Listed below are the c-axis product of resistivity and mean free path and density of states near the Fermi level of 8 crystals that contain nitrogen, each computed at the r2SCAN+D3(BJ)-ATM level with the unnamed code. Before the properties were calculated, each structure had been relaxed at the PBEsol level.

| crystal | structure | c-axis product of resistivity and mean free path (×10⁻¹⁶ Ω m²) | DOS within 0.2 eV of the Fermi level (states/eV per atom) |
|---|---|---|---|
| Nb3CN | R3m | 9.266 | 0.496 |
| W2N | I4_1/amd | 9.671 | 0.533 |
| TaGaN2 | P3m1 | 9.746 | 0.409 |
| TaAlN2 | P3m1 | 10.713 | 0.481 |
| Zr3CN | R3m | 17.490 | 0.643 |
| Al2N | I4_1/amd | 22.518 | 0.370 |
| Ti2N | I4_1/amd | 25.203 | 0.406 |
| TaSiN2 | P3m1 | 50.028 | 0.664 |

The data gave no indication that the c-axis product of resistivity and mean free path and the density of states near the Fermi level were related.